Using UPET 0.3.1, the density and volume per atom of 6 crystals of space group I-4 that contain oxygen were calculated with PET-OMat-S+D3(BJ). The results are tabulated below. The mean atomic mass was obtained from the formula, not from the calculations.

```
crystal	mean atomic mass (u)	density (g/cm³)	volume per atom (Å³)
LiGeBO4	22	3.64	10.1
Zr2SiGeO8	34	5.55	10.2
BeSO4	18	2.50	11.6
GaPO4	27	3.09	14.8
SiO2	20	2.11	15.8
AlAsO4	28	2.85	16.1
```

The volume per atom is largest for AlAsO4 and smallest for LiGeBO4, with values of 16.1 Å³ and 10.1 Å³ respectively. Where the density is higher, the volume per atom is usually smaller. Not all crystals follow this pattern. For Zr2SiGeO8, the density is 5.55 g/cm³ and thus higher than the 3.64 g/cm³ of LiGeBO4, while the volume per atom of Zr2SiGeO8 (10.2 Å³) is larger than that of LiGeBO4 (10.1 Å³). A mean atomic mass of 34 u is found for Zr2SiGeO8, against 22 u for LiGeBO4. Because density is mean atomic mass over volume per atom, this heavier mass makes Zr2SiGeO8 the denser of the two, even with its larger volume per atom.